# Results for crystals of space group I4/mmm: densities of states near the Fermi level

This table gives the densities of states near the Fermi level of 7 crystals of space group I4/mmm as calculated with LDA in Quantum ESPRESSO. Structural relaxation was not part of these runs. It had been done before, with r2SCAN. The mean atomic mass in the table is not a calculated result but follows directly from the formula.

| crystal | mean atomic mass (u) | DOS within 0.2 eV of the Fermi level (states/eV per atom) |
|---|---|---|
| TiRu2CN2 | 48 | 1.10 |
| Cr2In | 73 | 0.94 |
| Cr2Ga | 58 | 0.87 |
| Cr2Al | 44 | 0.86 |
| LaPd2Ge2 | 99 | 0.58 |
| NbNi3 | 67 | 0.42 |
| Hf2Ti3N5 | 57 | 0.39 |

The density of states near the Fermi level and the mean atomic mass show no clear relation in this table. For the 3 crystals that contain chromium, the density of states near the Fermi level averages 0.89 states/eV per atom. The others average 0.62 states/eV per atom. Moving one element down its group gives the series Cr2Al 0.86 states/eV per atom, Cr2Ga 0.87 states/eV per atom, Cr2In 0.94 states/eV per atom, and the density of states near the Fermi level rises throughout.